**Computed density of states near the Fermi level and Fermi velocity for crystals of space group R3m**

Below are 6 crystals of space group R3m with their density of states near the Fermi level and Fermi velocity. The values come from calculations with LDA, run in FLEUR. The structures were not relaxed with the method used here. They were relaxed with r2SCAN+D3(BJ) first. The mean atomic mass is not a calculated result. It follows from the formula.

| crystal | DOS within 0.2 eV of the Fermi level (states/eV per atom) | mean atomic mass (u) | mean Fermi velocity (×10⁵ m/s) |
|---|---|---|---|
| TaS2 | 0.8 | 81.7 | 2.61 |
| SnSe2 | 0.4 | 92.2 | 5.14 |
| ReTeS | 0.8 | 115.3 | 3.06 |
| TaSe2 | 0.8 | 113.0 | 2.64 |
| ZrSe2 | 0.6 | 83.1 | 1.55 |
| TiSe2 | 0.6 | 68.6 | 1.81 |

In general, the higher the Fermi velocity, the higher the mean atomic mass. Not every pair fits. For TaS2 the Fermi velocity is 2.61 ×10⁵ m/s, for ZrSe2 it is 1.55 ×10⁵ m/s, so TaS2 has the higher Fermi velocity. Its mean atomic mass, 81.7 u, is still lower than that of ZrSe2, 83.1 u.